# Computed defect formation energy and gap between filled and empty levels for point defects in crystals that contain niobium

For 7 point defects in crystals that contain niobium, we calculate the defect formation energy and gap between filled and empty levels with PBE, running the calculations in VASP, and collect the results in the table below.

| crystal | crystal structure | defect | defect formation energy (eV) | gap between filled and empty levels (eV) |
|---|---|---|---|---|
| NaLiNb2O6 | R3 | Nb vacancy (3-fold site), cell of 39 atoms | 14.240 | 0.605 |
| YNbO4 | P2_1 | Nb vacancy, cell of 23 atoms | 14.335 | 0.460 |
| SrLi2Nb2O7 | Cmcm | Nb vacancy, cell of 23 atoms | 16.588 | 0.245 |
| LiNbMnO4 | P4_322 | Mn vacancy, cell of 27 atoms | 1.589 | 0.224 |
| Na2TaNbO6 | R3 | Na vacancy (site 2 of 2), cell of 39 atoms | 4.199 | 0.000 |
| LaYNb2O8 | C2 | La interstitial, cell of 25 atoms | 3.689 | 0.000 |
| NbN | I4_1md | H interstitial, cell of 37 atoms | 1.254 | 0.000 |

On average, the gap between filled and empty levels comes to 0.358 eV for the 3 crystals that contain lithium and to 0.115 eV for the rest. Crystals with a larger gap between filled and empty levels mostly have a higher defect formation energy as well. The trend does not hold for the Nb vacancy in NaLiNb2O6 and the Nb vacancy in SrLi2Nb2O7. The gap between filled and empty levels of the Nb vacancy in NaLiNb2O6 (0.605 eV) exceeds that of the Nb vacancy in SrLi2Nb2O7 (0.245 eV), while the defect formation energy of the Nb vacancy in NaLiNb2O6 (14.240 eV) is lower than the 16.588 eV of the Nb vacancy in SrLi2Nb2O7.

Each defect is neutral, and its energy describes the exchange of atoms with the pure elements.